**Calculated maximum gap near the Fermi level and change in volume per atom of point defects in crystals that contain tin**

We consider 7 point defects in crystals that contain tin. Their maximum gap near the Fermi level and change in volume per atom were calculated at the rVV10 level with the unnamed plane-wave code and are listed in the table.

```
crystal   crystal structure                                           defect  max. gap near the Fermi level (eV)  change in volume (%)
Ga2SnI6                  R3                       Pb-doped, cell of 36 atoms                               1.636                  0.23
GeSnO2               P4/nmm                        N-doped, cell of 32 atoms                               0.864                 -0.99
Sn3F8                P2_1/c                       In-doped, cell of 44 atoms                               2.971                 -1.34
SnPb3O4                I4mm                       Sb-doped, cell of 32 atoms                               0.818                 -1.68
SnPbTeSe                R3m                       Cu-doped, cell of 28 atoms                               0.409                 -2.25
SnC                  P6_3mc  25% V, +0.8% biaxial strain in the (0001) plane                               0.389                 -4.30
SnS2              CdI2 type                                           25% Li                               0.427                 -7.45
```

The maximum gap near the Fermi level and the change in volume per atom broadly rise together: a larger maximum gap near the Fermi level usually goes with a larger change in volume per atom. In-doped Sn3F8 runs against this trend. Its maximum gap near the Fermi level is larger than that of Pb-doped Ga2SnI6 (2.971 eV against 1.636 eV), yet its change in volume per atom is smaller (-1.34 % against 0.23 %). Among these crystals, In-doped Sn3F8 has the largest maximum gap near the Fermi level, 2.971 eV, and SnC with 25% V the smallest, 0.389 eV.